Results for crystals that contain copper: formation energy, density and volume per atom

In this table you will find 17 crystals that contain copper. I computed their formation energy, density and volume per atom with PBEsol, running GPAW.

| crystal | structure | formation energy (eV/atom) | density (g/cm³) | volume per atom (Å³) |
|---|---|---|---|---|
| Cu4Ag2AuSn | P3m1 | 0.17 | 10.59 | 15.40 |
| CuAuAs | P4/nmm | 0.16 | 11.11 | 16.71 |
| Cu2PdSn | P-6m2 | 0.08 | 8.89 | 16.45 |
| Cu3AuSb4 | P2/m | -0.02 | 9.08 | 19.99 |
| NiCu2Sn | Amm2 | -0.10 | 9.50 | 13.31 |
| Al2Cu | antifluorite | -0.18 | 4.13 | 15.75 |
| LaNi3Cu2 | P6/mmm | -0.24 | 8.60 | 14.23 |
| ZnCu2PbS4 | I-42m | -0.39 | 5.42 | 20.24 |
| Al3Cu3Pt2 | P-6m2 | -0.44 | 9.36 | 14.67 |
| Al4CuPt | I422 | -0.45 | 6.62 | 15.32 |
| ZnCu2SnSeS3 | P1 | -0.46 | 4.98 | 20.25 |
| LiGa2CuS4 | Aem2 | -0.78 | 3.63 | 19.32 |
| Cu2GeO4 | I4_1/amd | -0.95 | 5.70 | 10.97 |
| Cs2CuSbBr6 | P4/mmm | -1.14 | 4.78 | 32.33 |
| Cs2CuBiBr6 | P4/mmm | -1.17 | 5.01 | 33.72 |
| Na2CuBiF6 | P4/mmm | -2.02 | 4.11 | 17.45 |
| Ca2CuCl2O2 | I4/mmm | -2.11 | 3.73 | 15.66 |

Of the crystals in the table, Cu4Ag2AuSn has the highest formation energy (0.17 eV/atom) and Ca2CuCl2O2 the lowest (-2.11 eV/atom). Where the formation energy is higher, the density is mostly higher as well. Compare Al2Cu and Cu2GeO4. The formation energy is -0.18 eV/atom for Al2Cu and -0.95 eV/atom for Cu2GeO4, the density 4.13 g/cm³ and 5.70 g/cm³. Here the crystal with the higher formation energy has the lower density, contrary to the trend. Of the crystals in the table, 3 contain gold. Their mean formation energy is 0.10 eV/atom, against -0.74 eV/atom for the remaining ones.